Each row gives one of 12 crystals of the NiAs type, with the lattice parameter c and mean nearest-neighbour distance calculated with PBE+D3(BJ) in Quantum ESPRESSO 7.5.

| crystal | c (Å) | mean nearest-neighbour distance (Å) |
|---|---|---|
| BiSe | 8.41 | 3.0490 |
| InSe | 7.25 | 2.9303 |
| InS | 7.03 | 2.8195 |
| MgTe | 6.77 | 2.9380 |
| GaSe | 6.70 | 2.7452 |
| HgS | 6.63 | 2.7677 |
| BaO | 6.61 | 2.7417 |
| CdS | 6.42 | 2.7298 |
| PbO | 6.32 | 2.6006 |
| AuSn | 5.60 | 2.8373 |
| AuHg | 5.47 | 2.8028 |
| CuSe | 5.21 | 2.5554 |

BiSe has the largest mean nearest-neighbour distance in the table (3.0490 Å). The smallest belongs to CuSe (2.5554 Å). A larger mean nearest-neighbour distance mostly goes with a larger lattice parameter c. AuSn has a larger mean nearest-neighbour distance than GaSe (2.8373 Å against 2.7452 Å). Its lattice parameter c, at 5.60 Å, is nevertheless smaller than the 6.70 Å of GaSe.